Below you find the minimum direct gap and electron affinity of 9 films that contain carbon. None of these values were measured. They were calculated with HSE06@PBE in GPAW. All structures had been relaxed in advance. That relaxation used PBE, a different method.

| crystal | crystal structure | film | minimum direct gap (eV) | electron affinity (eV) |
|---|---|---|---|---|
| Na4ZrCO6(100) | C2 | 14.0 Å | 4.60 | 1.3 |
| NaLiC2(100) | Imm2 | 6.1 Å | 4.49 | 1.4 |
| GeC(10-10) | wurtzite | 11.3 Å, H-capped | 3.47 | 1.4 |
| CaCN2(11-20) | R-3m | 5.6 Å | 3.77 | 1.4 |
| SiC(110) | zinc blende | 4.7 Å, H-capped | 3.86 | 2.1 |
| NbGaC2(10-10) | P6_3mc | 5.9 Å | 0.61 | 3.0 |
| Al2TeC(11-20) | R3m | 7.3 Å | 1.66 | 3.6 |
| CaPbB4C4(100) | I422 | 5.4 Å | 1.23 | 3.7 |
| MgC2(001) | I4/mmm | 14.1 Å | 3.73 | 4.2 |

There is a tendency in the table. Crystals with a larger electron affinity generally show a smaller minimum direct gap. It holds for most crystals, but not necessarily for all. Here is one exception. The electron affinity of MgC2(001) is 4.2 eV, and that of NbGaC2(10-10) is 3.0 eV. So MgC2(001) has the larger electron affinity. But the minimum direct gap of MgC2(001) is larger: 3.73 eV, compared with 0.61 eV for NbGaC2(10-10).